**Maximum zone-centre phonon frequency without LO shift, minimum optical phonon frequency and density of states near the Fermi level of crystals of space group I4mm**

For 7 crystals of space group I4mm, the maximum zone-centre phonon frequency without LO shift, minimum optical phonon frequency and density of states near the Fermi level were calculated at the PBEsol level using SIESTA 5.4.2. The results are collected in the following table.

| crystal | max. phonon at Γ, no LO shift (cm⁻¹) | min. optical phonon at Γ (cm⁻¹) | DOS within 0.2 eV of the Fermi level (states/eV per atom) |
|---|---|---|---|
| WSiGe | 373.2 | 194.62 | 0.16 |
| BaPtSi3 | 352.2 | 116.99 | 0.34 |
| LaAl3Cu | 345.8 | 112.96 | 0.28 |
| LaAl3Pt | 349.2 | 74.95 | 0.50 |
| In2AuSn2 | 122.8 | 23.58 | 0.45 |
| In2PdSn2 | 130.8 | 18.85 | 0.48 |
| Nb3RuCN2 | 654.6 | -114.21 | 0.57 |

In general, the higher the minimum optical phonon frequency, the lower the density of states near the Fermi level, although the trend is not strict. The trend does not hold for every pair. BaPtSi3 has the higher minimum optical phonon frequency (116.99 cm⁻¹ against 112.96 cm⁻¹), yet its density of states near the Fermi level is higher than that of LaAl3Cu (0.34 states/eV per atom against 0.28 states/eV per atom). The highest density of states near the Fermi level in the table belongs to Nb3RuCN2, with 0.57 states/eV per atom. The lowest belongs to WSiGe, with 0.16 states/eV per atom. Negative entries in the phonon table are to be read as imaginary frequencies. An imaginary frequency indicates that the structure, as given, is not stable.